# Data set: bulk modulus, longitudinal speed of sound and Debye temperature of crystals that contain lead

What follows is a table of bulk modulus, longitudinal speed of sound and Debye temperature for 11 crystals that contain lead, computed with CP2K at the PBE+D3(BJ) level. The column with the mean atomic mass is taken from the formula of each crystal rather than from the calculations.

```
crystal,structure,bulk modulus (GPa),mean atomic mass (u),longitudinal speed of sound (km/s),elastic Debye temperature (K)
Ca3PbO,Pm-3m,54.2,68.7,4.843,356.4
Sr3PbO,Pm-3m,42.7,97.2,3.968,270.8
GePb4C3,P-43m,60.3,117.2,3.515,236.5
Ge3Pb,P3m1,41.1,106.3,3.437,219.9
Ba3PbO,Pm-3m,36.9,127.0,3.424,212.1
CsPbF3,cubic perovskite,40.9,79.4,3.392,207.1
CsPbCl3,cubic perovskite,24.0,89.3,3.081,161.6
CsPbBr3,cubic perovskite,20.7,116.0,2.692,136.0
BaSrPb6,Fm-3m,37.4,183.5,2.684,160.8
LiPb,CsCl type,36.4,107.1,2.588,154.0
CsPbI3,cubic perovskite,17.5,144.2,2.455,117.7
```

The longitudinal speed of sound ranges from 2.455 km/s for CsPbI3 up to 4.843 km/s for Ca3PbO. A higher Debye temperature mostly goes together with a higher longitudinal speed of sound in this set, with some exceptions. Set against CsPbBr3, BaSrPb6 breaks the pattern: with 160.8 K its Debye temperature is higher than the 136.0 K of CsPbBr3, but with 2.684 km/s its longitudinal speed of sound is lower than the 2.692 km/s of CsPbBr3. The longitudinal speed of sound decreases throughout the series CsPbF3 3.392 km/s, CsPbCl3 3.081 km/s, CsPbBr3 2.692 km/s, CsPbI3 2.455 km/s, in which only one element changes, going down its group.